Density of states near the Fermi level and distance to the site's neighbours in point defects in crystals that contain iridium

This table covers 15 point defects in crystals that contain iridium. Its columns give the density of states near the Fermi level and distance to the site's neighbours. The numbers come from PBEsol calculations run in the unnamed code.

\begin{tabular}{lrrrr}
\hline
crystal & crystal structure & defect & DOS within 0.4 eV of the Fermi level (states/eV per atom) & mean distance to neighbours (Å) \\
\hline
Co3Ir & Cmmm & 8.33\% Zn & 1.28 & 2.5819 \\
Co3Ir2 & P-6m2 & 25\% Ni & 1.21 & 2.5224 \\
VIr & P4/mmm & Ru-doped, cell of 32 atoms & 1.08 & 2.6705 \\
VIr3 & Cu3Au type & Co-doped, cell of 32 atoms & 0.66 & 2.6434 \\
Ti3In3Ir2 & P-62m & Mo-doped, cell of 24 atoms & 0.55 & 2.8729 \\
IrO2 & rutile & 12.5\% C & 0.44 & 1.9249 \\
Ir5Sn7 & I4mm & Ru-doped, cell of 36 atoms & 0.41 & 2.7205 \\
Ir3Te4Se4 & P-1 & Br-doped, cell of 33 atoms & 0.37 & 2.7583 \\
Ni2PtIrSi4 & Pm & Al-doped, cell of 32 atoms & 0.30 & 2.6258 \\
Ni3IrSi3Ge & Pm & 8.33\% Sb & 0.30 & 2.6120 \\
Ni3IrSi4 & Pm & 6.25\% Al & 0.28 & 2.5053 \\
TaIrO4 & Pmn2\_1 & La-doped, cell of 24 atoms & 0.27 & 2.3468 \\
Ir3S8 & R-3 & N-doped, cell of 33 atoms & 0.25 & 2.0301 \\
BaIn9Ir2 & P6/mmm & Ru-doped, cell of 24 atoms & 0.25 & 2.7609 \\
PtIrSi2 & P2\_1/m & In-doped, cell of 32 atoms & 0.18 & 2.6512 \\
\hline
\end{tabular}

We looked for a connection between the distance to the site's neighbours and the density of states near the Fermi level. In this table, none is clearly visible.